**Table of net spin moments per atom for crystals of four elements**

The net spin moments per atom reported here for 20 crystals of four elements are calculated values. I obtained them with LAK, as implemented in VASP 6.6.1, and list them in the table. I took the crystal structures from earlier relaxations performed with r2SCAN. The mean atomic mass column requires no calculation, as it is determined by the formula of each crystal.

```
crystal	structure	mean atomic mass (u)	net moment per atom (μB)
InCoAgAu	F-43m	119.65	0.46
InNi3Pd3Sn	Pmm2	91.11	0.29
SrMnAgAs2	I-4m2	80.05	0.80
VCuI2F	P2/m	77.46	0.60
SrMnCuAs2	I-4m2	71.19	0.80
La2NiSnO6	P4/mmm	55.12	0.20
KRu2BiO6	Imm2	54.62	0.40
Sr2FeBiO6	P4/mmm	53.61	0.46
Sr2RuSnO6	P4/mmm	49.10	0.20
La2TiNiO6	Fm-3m	48.04	0.20
Zr2VWO8	Cmmm	45.44	0.25
TiTaNb2O8	Pmmm	45.22	0.17
Mn4AsC2Cl	P-6m2	44.27	1.44
NbVSn2O8	Immm	42.44	0.17
K3NaCrCl6	R-3m	36.82	0.36
Sc2TiInO6	R3	34.86	0.10
ZnFe4NiO8	R3m	33.96	1.57
MgFe4NiO8	R3m	31.03	1.57
Sc3AlCu2O8	R-3m	29.78	0.14
MgV2ZnF10	C2	27.25	0.29
```

Averaged over the 3 crystals that contain iron, the net spin moment per atom is 1.20 μB. For the other crystals the mean is 0.40 μB. I see no systematic connection between the net spin moment per atom and the mean atomic mass in these data.